Calculated values of surface energy and maximum atomic spin moment for films with (001) faces

I ran PBE calculations in SIESTA for 7 films with (001) faces, and the table gives the surface energy and maximum atomic spin moment that came out of them.

```
crystal     crystal structure    film  surface energy (J/m²)  max. spin moment of an atom (μB)
Fe4B3(001)               C2/c   7.5 Å                  3.512                              2.42
Fe(001)                 Fd-3m   4.4 Å                  2.973                              2.97
Ni(001)                   fcc  14.1 Å                  2.518                              0.72
MnP(001)                 Pnma   5.8 Å                  2.002                              2.60
CoCu2(001)             I4/mmm  16.5 Å                  1.822                              1.68
VO2(001)               rutile   5.7 Å                  1.084                              1.14
Cs2Mo(001)               Pnma   6.3 Å                  0.277                              5.02
```

I find the largest maximum atomic spin moment for Cs2Mo(001), 5.02 μB, and the smallest for Ni(001), 0.72 μB. The maximum atomic spin moment and the surface energy do not appear to be related in any clear way here.